Table of density of states near the Fermi level and work function for single layers

The following density of states near the Fermi level and work function of 12 single layers were calculated with GPAW at the rSCAN level. Before these calculations, all structures had been relaxed with r2SCAN.

| crystal | DOS within 0.2 eV of the Fermi level (states/eV per atom) | work function (eV) |
|---|---|---|
| ReMoS4 | 0.563 | 4.62 |
| TaS2 | 0.775 | 6.14 |
| ZrSn2Te4Se2 | 0.254 | 5.50 |
| ReWS4 | 0.526 | 4.28 |
| ReSnS4 | 0.142 | 5.73 |
| ReMoTe4 | 0.315 | 4.51 |
| WMoTe4 | 0.124 | 4.74 |
| SiSn2Te4Se2 | 0.215 | 5.34 |
| NbMoTe4 | 0.387 | 5.11 |
| GeSn2Te4Se2 | 0.334 | 5.47 |
| Ti2Se3S | 0.217 | 5.55 |
| HfSn2Te4Se2 | 0.254 | 5.49 |

Knowing the work function of a crystal here says little about its density of states near the Fermi level. The mean density of states near the Fermi level is 0.445 states/eV per atom for the 5 crystals that contain sulfur and 0.269 states/eV per atom for all others.